## Calculated minimum direct gap, ionisation energy and electron affinity for films with (110) faces that contain nitrogen

I ran HSE06 calculations in VASP 6.6.1 for 16 films with (110) faces that contain nitrogen, and the table collects their minimum direct gap, ionisation energy and electron affinity. Structure relaxation was done earlier with PBEsol, and I kept those structures here.

| crystal | crystal structure | film | minimum direct gap (eV) | ionisation energy (eV) | electron affinity (eV) |
|---|---|---|---|---|---|
| GaN(110) | – | 8 Å, Ga at the surface | 0.5 | 5.03 | 4.79 |
| B7As5N2(110) | – | 12 Å, N at the surface | 0.6 | 5.07 | 4.48 |
| YScN2(110) | P4/mmm | 11.7 Å | 1.0 | 3.72 | 2.73 |
| InN(110) | zinc blende | 7.1 Å | 1.4 | 5.91 | 4.53 |
| Sc2Ga3N5(110) | – | 8 Å, Sc at the surface | 1.5 | 3.45 | 1.90 |
| Ca2ZnN2(110) | I4/mmm | 10.0 Å | 2.0 | 4.14 | 2.27 |
| ScAlN2(110) | P4/mmm | 12.9 Å | 2.4 | 4.26 | 1.90 |
| InAlN2(110) | I-42d | 6.6 Å | 2.5 | 5.97 | 3.88 |
| YAl2N3(110) | Cmc2_1 | 5.0 Å | 2.5 | 4.06 | 1.55 |
| Sc2Al5N7(110) | – | 11 Å, Sc at the surface | 2.5 | 4.06 | 1.70 |
| Al5Ga2N7(110) | – | 11 Å, Ga at the surface | 3.9 | 6.81 | 3.10 |
| AlN(110) | zinc blende | 6.2 Å | 3.9 | 6.62 | 2.90 |
| CdCN2(110) | I-42d | 10.3 Å | 4.0 | 6.70 | 3.20 |
| BN(110) | – | 8 Å, B at the surface | 4.6 | 7.51 | 3.65 |
| ZrNF(110) | half-Heusler | 3.6 Å | 4.9 | 6.45 | 1.67 |
| Si2N2O(110) | Cmc2_1 | 9.4 Å | 5.4 | 7.66 | 2.52 |

Where the minimum direct gap is larger, the ionisation energy is usually higher too. YAl2N3(110) does not fit the trend. Compared with InN(110), its minimum direct gap is larger (2.5 eV against 1.4 eV), while its ionisation energy is lower (4.06 eV against 5.91 eV). Of all entries, Si2N2O(110) has the largest minimum direct gap, at 5.4 eV, and GaN(110) has the smallest, at 0.5 eV.